Table of mean nearest-neighbour distance and density for crystals of space group P-43m

Here are 7 crystals of space group P-43m. For each one we give the mean nearest-neighbour distance and density, calculated with RPBE in VASP.

| crystal | mean nearest-neighbour distance (Å) | density (g/cm³) |
|---|---|---|
| Ga3BAs4 | 2.3055 | 5.004 |
| Ga3InAs4 | 2.5520 | 4.976 |
| Ga3AlAs4 | 2.5055 | 4.565 |
| Si3Sn5 | 2.7016 | 4.553 |
| Zn3Sb2P4 | 2.6064 | 4.165 |
| Mg3CdO4 | 2.0507 | 3.781 |
| Al4AsP3 | 2.4159 | 2.614 |

Of all crystals here, Si3Sn5 has the largest mean nearest-neighbour distance: 2.7016 Å. Mg3CdO4 has the smallest mean nearest-neighbour distance: 2.0507 Å. There is no clear link between the mean nearest-neighbour distance and the density here.